### Table of ionisation energy and mean nearest-neighbour distance for single layers

For 9 single layers, ionisation energy and mean nearest-neighbour distance were calculated with revPBE in VASP and are given in the table.

| crystal | ionisation energy (eV) | mean nearest-neighbour distance (Å) |
|---|---|---|
| NiPS3 | 5.32 | 2.143 |
| NiAsS3 | 5.10 | 2.335 |
| NiSbS3 | 4.88 | 2.376 |
| WMoS4 | 5.72 | 2.419 |
| WS2 | 5.61 | 2.424 |
| GeS | 5.12 | 2.450 |
| WSe2 | 5.00 | 2.559 |
| WTe2 | 4.59 | 2.751 |
| BiSbI6 | 6.35 | 3.093 |

In this set, mean nearest-neighbour distance and ionisation energy appeared unrelated. In mean nearest-neighbour distance, the table spanned 2.143 Å (NiPS3) to 3.093 Å (BiSbI6).